Here are maximum shift of a host atom, defect formation energy and outward shift of the neighbours of 11 point defects in crystals that contain molybdenum. Every number comes from a MACE-MPA-0+D3(BJ) calculation in MACE.

\begin{tabular}{lrrrrr}
\hline
crystal & crystal structure & defect & max. shift of a host atom (Å) & defect formation energy (eV) & mean outward shift of neighbours (Å) \\
\hline
WMoSe2S2 & P-6m2 & S vacancy, cell of 23 atoms & 0.196 & 3.579 & 0.13 \\
WMoSe4 & Pmma & Se-on-Mo antisite, cell of 24 atoms & 0.171 & 3.962 & 0.12 \\
Mo4Se7S & P3m1 & Se-on-Mo antisite (site 4 of 4), cell of 36 atoms & 0.209 & 4.154 & 0.09 \\
Mo4TeSe4S3 & P3m1 & S vacancy (site 1 of 3), cell of 47 atoms & 0.042 & 3.349 & 0.01 \\
W2Mo2SeS7 & Pm & S-on-Mo antisite (next to 6 S), cell of 24 atoms & 0.095 & 4.971 & 0.03 \\
Mo2SeS3 & Pmm2 & S vacancy (site 2 of 3), cell of 23 atoms & 0.079 & 3.009 & -0.01 \\
Mo4Te2Se5S & Pm & S-on-Te antisite (site 1 of 2), cell of 24 atoms & 0.069 & -1.155 & -0.05 \\
MoSeS & P3m1 & Se vacancy (site 2 of 4), cell of 35 atoms & 0.122 & 2.640 & -0.02 \\
Mo2TeSe2S & P3m1 & Se vacancy (site 1 of 2), cell of 23 atoms & 0.049 & 2.945 & -0.03 \\
Mo2Se3S & P-3m1 & S vacancy, cell of 35 atoms & 0.104 & 3.173 & 0.04 \\
WMo3Se2S6 & P-6m2 & W-on-Mo antisite (site 1 of 2), cell of 36 atoms & 0.033 & 0.122 & 0.00 \\
\hline
\end{tabular}

There is a positive tendency between maximum shift of a host atom and outward shift of the neighbours. Where the maximum shift of a host atom is larger, the outward shift of the neighbours is mostly larger too. The tendency breaks for the S-on-Te antisite in Mo4Te2Se5S and the W-on-Mo antisite in WMo3Se2S6. Although the maximum shift of a host atom of the S-on-Te antisite in Mo4Te2Se5S (0.069 Å) is larger than that of the W-on-Mo antisite in WMo3Se2S6 (0.033 Å), the outward shift of the neighbours of the S-on-Te antisite in Mo4Te2Se5S (-0.05 Å) is smaller than that of the W-on-Mo antisite in WMo3Se2S6 (0.00 Å). Maximum shift of a host atom ranges from 0.033 Å for the W-on-Mo antisite in WMo3Se2S6 to 0.209 Å for the Se-on-Mo antisite in Mo4Se7S.

The energies are for neutral defects, and atoms added or removed are exchanged with the pure elements.